Calculations with r2SCAN in the unnamed plane-wave code were carried out for 20 crystals that contain gold. The table lists the resulting mean nearest-neighbour distance, Fermi velocity and density of states near the Fermi level.

```
crystal      structure  mean nearest-neighbour distance (Å)  mean Fermi velocity (×10⁵ m/s)  DOS within 0.2 eV of the Fermi level (states/eV per atom)
Au2PtIr          P-6m2                               2.7762                           3.349                                                      1.150
VAu3        Cu3Au type                               2.8920                           3.369                                                      0.755
CuAuO2            R-3m                               1.8906                           3.457                                                      0.461
AuBr         rock salt                               2.8750                           4.022                                                      0.277
Ni2AuSn         P4/mmm                               2.6776                           4.061                                                      0.560
AuPt         CsCl type                               2.7732                           5.043                                                      0.681
AuPt            P4/mmm                               2.8266                           5.769                                                      0.681
Au2PCl             R3m                               2.3422                           6.182                                                      0.274
Au2BiCl            R3m                               2.5153                           6.429                                                      0.262
TaAu3           P4/mmm                               2.8761                           6.795                                                      0.514
YAu2            I4/mmm                               2.9922                           6.879                                                      0.347
AuPt           WC type                               2.8000                           8.064                                                      0.453
AuPtSn2          P-3m1                               2.7574                           8.158                                                      0.410
AuPdSiSb          P3m1                               2.6232                           8.625                                                      0.383
AgAu2Pd          F-43m                               2.7977                           9.803                                                      0.270
Au3Pd           I4/mmm                               2.8585                           9.882                                                      0.299
AuPd2Sn        Heusler                               2.7961                          10.019                                                      0.365
InAgAu2          I-4m2                               2.9084                          11.539                                                      0.278
Ga2Au     antifluorite                               2.6459                          11.576                                                      0.292
CdAu         CsCl type                               2.9035                          15.826                                                      0.235
```

Across these crystals, the Fermi velocity gave no useful indication of the mean nearest-neighbour distance. Of all entries, YAu2 had the largest mean nearest-neighbour distance (2.9922 Å) and CuAuO2 the smallest (1.8906 Å).